Bulk modulus and shear modulus of elemental crystals

EAM calculations in LAMMPS supplied the bulk modulus and shear modulus of the 11 elemental crystals in the following table.

| crystal | bulk modulus (GPa) | shear modulus (GPa) |
|---|---|---|
| Mg (P6_3/mmc) | 37.4 | 18.57 |
| Mg (bcc) | 57.2 | 19.22 |
| Ti (P6/mmm) | 106.8 | 32.28 |
| Ti (bcc) | 112.8 | 30.45 |
| Au (I4/mmm) | 156.1 | 22.15 |
| Au (P6_3/mmc) | 166.3 | 27.98 |
| W (Pm-3n) | 175.4 | 77.02 |
| Co (fcc) | 176.1 | 59.92 |
| Ta (bcc) | 192.4 | 68.18 |
| W (bcc) | 308.1 | 158.51 |
| Re (hcp) | 382.2 | 168.90 |

Of the crystals in the table, Re has the highest bulk modulus, at 382.2 GPa, and Mg (P6_3/mmc) the lowest, at 37.4 GPa. On the whole, the shear modulus is higher where the bulk modulus is higher. A departure from this is found for Au (I4/mmm) and Ti (P6/mmm). Although the bulk modulus of Au (I4/mmm) is higher (156.1 GPa versus 106.8 GPa), its shear modulus is lower (22.15 GPa versus 32.28 GPa).